**Table of density of states near the Fermi level and Fermi velocity for crystals of space group P4/mmm**

VASP calculations at the r2SCAN+rVV10 level gave the density of states near the Fermi level and Fermi velocity of the 14 crystals of space group P4/mmm listed here. Mean atomic mass comes from the formula, not from the calculations.

| crystal | DOS within 0.2 eV of the Fermi level (states/eV per atom) | mean atomic mass (u) | mean Fermi velocity (×10⁵ m/s) |
|---|---|---|---|
| HfTaC2 | 0.25 | 95.9 | 8.62 |
| InAu | 0.26 | 155.9 | 13.03 |
| InCuAu2 | 0.27 | 143.1 | 12.54 |
| NbWMo2 | 0.45 | 117.2 | 7.63 |
| GaAlAs2 | 0.48 | 61.6 | 6.67 |
| AlInAs2 | 0.49 | 72.9 | 6.45 |
| TaAu3 | 0.51 | 193.0 | 6.88 |
| InNiAu2 | 0.53 | 141.9 | 5.63 |
| SnPb | 0.56 | 163.0 | 12.50 |
| FeNi | 0.58 | 57.3 | 5.37 |
| LaPbBi2 | 0.60 | 191.0 | 6.62 |
| VTeF2 | 0.60 | 54.1 | 3.52 |
| NbTeF2 | 0.61 | 64.6 | 4.39 |
| NbCo2Ru | 0.93 | 78.0 | 3.45 |

The highest density of states near the Fermi level belongs to NbCo2Ru, the lowest to HfTaC2. The density of states near the Fermi level tends to be lower where the Fermi velocity is higher.

SnPb runs against this: its Fermi velocity is higher than that of GaAlAs2 (12.50 ×10⁵ m/s against 6.67 ×10⁵ m/s), but its density of states near the Fermi level is higher (0.56 states/eV per atom against 0.48 states/eV per atom). For InCuAu2 and SnPb, the Fermi velocity is close (12.54 ×10⁵ m/s, 12.50 ×10⁵ m/s), while the density of states near the Fermi level is not (0.27 states/eV per atom, 0.56 states/eV per atom). The 3 crystals that contain niobium have a mean density of states near the Fermi level of 0.66 states/eV per atom, the others one of 0.47 states/eV per atom.